## Transverse speed of sound and elastic constant C11 of crystals of three elements

This section reports the transverse speed of sound and elastic constant C11 of 11 crystals of three elements. The values were computed at the SevenNet-0 level using SevenNet.

| crystal | structure | transverse speed of sound (km/s) | C11 (GPa) |
|---|---|---|---|
| TiGeO3 | cubic perovskite | 4.31 | 360.3 |
| ScGaO3 | R32 | 3.94 | 315.5 |
| NiCuRh | P3m1 | 2.54 | 310.3 |
| MgCoO3 | R-3 | 3.20 | 191.5 |
| InNi2Sb | P-6m2 | 1.80 | 138.4 |
| AlInPd | half-Heusler | 1.37 | 108.7 |
| Ti3Pb2S2 | R-3m | 1.98 | 101.1 |
| LiTlF4 | R-3m | 1.49 | 98.9 |
| Ba2IN | R-3m | 1.64 | 52.4 |
| Tl2PBr | P4/mmm | 0.94 | 51.7 |
| Cd2TeSe | P3m1 | 1.31 | 46.0 |

The transverse speed of sound ranges from 0.94 km/s for Tl2PBr to 4.31 km/s for TiGeO3. In general, the elastic constant C11 rises with the transverse speed of sound, though not in every case.

The tendency does not hold for Ba2IN and AlInPd. Of the two, Ba2IN has the higher transverse speed of sound, at 1.64 km/s compared with 1.37 km/s. Its elastic constant C11, however, is lower: 52.4 GPa compared with 108.7 GPa. Among the 3 entries that contain oxygen, the mean transverse speed of sound is 3.82 km/s. Among the other entries, it is 1.63 km/s.